Table of density of states near the Fermi level and mean nearest-neighbour distance for films with (110) faces

We calculated the density of states near the Fermi level and mean nearest-neighbour distance of 9 films with (110) faces with r2SCAN+D3(BJ), using the unnamed code, and the results are given below.

```
crystal,crystal structure,film,DOS within 0.2 eV of the Fermi level (states/eV per atom),mean nearest-neighbour distance (Å)
Zr4AgAu(110),P4/mmm,9.2 Å,1.33,2.92
TiAlCu2(110),Heusler,4.2 Å,0.88,2.53
LiAg(110),CsCl type,6.7 Å,0.28,2.63
TaNbC2(110),P4/mmm,4.5 Å,0.37,2.14
AgSe(110),zinc blende,19.0 Å,0.85,2.52
LiAl(110),Fd-3m,20.2 Å,0.16,2.70
TiSi2(110),Fddd,4.1 Å,0.37,2.43
IrO2(110),rutile,9.5 Å,0.59,1.95
Ti4Al5Ag(110),P4/mmm,8.0 Å,0.82,2.75
```

For mean nearest-neighbour distance, the extremes were Zr4AgAu(110) at 2.92 Å and IrO2(110) at 1.95 Å. Across the table, the density of states near the Fermi level gave no clear indication of the mean nearest-neighbour distance.